**Data brief on point defects in crystals that contain gallium: density of states near the Fermi level, change in volume per atom and distance to the site's neighbours**

For 12 point defects in crystals that contain gallium, I give the density of states near the Fermi level, change in volume per atom and distance to the site's neighbours below. These are calculated values, obtained with PBEsol as implemented in the unnamed plane-wave code.

```
crystal      crystal structure                                             defect  DOS within 0.4 eV of the Fermi level (states/eV per atom)  change in volume (%)  mean distance to neighbours (Å)
MnGa4                    Im-3m                         Fe-doped, cell of 30 atoms                                                        0.4                  -0.8                             2.43
BaGa2                   P4/nmm                         Zn-doped, cell of 24 atoms                                                        0.3                  -0.4                             2.66
Ga4FeCo3                P4/mmm                                             25% Al                                                        0.7                  -0.3                             2.47
Zr3Mn2Ga6                 Pmmn                                           8.33% Ge                                                        0.5                  -0.1                             2.72
Ti10Ga6C                 P-31m                         Zn-doped, cell of 51 atoms                                                        0.9                  -0.1                             2.81
Ga4In2Sb3P3               Pmm2                         Mg-doped, cell of 24 atoms                                                        0.1                   0.0                             2.71
LaGa2PtIr                 Cmme                         Zn-doped, cell of 30 atoms                                                        0.5                   0.0                             2.51
GaFeCo2                Heusler                         Ni-doped, cell of 32 atoms                                                        0.6                   0.3                             2.46
Ti2GaN                P6_3/mmc                                            12.5% C                                                        0.4                   0.7                             2.08
Ga3Pt2                   P-3m1                                           5.56% Cd                                                        0.2                   1.1                             2.72
Ga4Ru3                    C2/m  6.67% Ag, −0.5% biaxial strain in the (100) plane                                                        0.7                   1.4                             2.64
GaFe3               Cu3Au type                         Sn-doped, cell of 32 atoms                                                        0.6                   1.8                             2.61
```

The change in volume per atom does not follow the density of states near the Fermi level in any clear way here.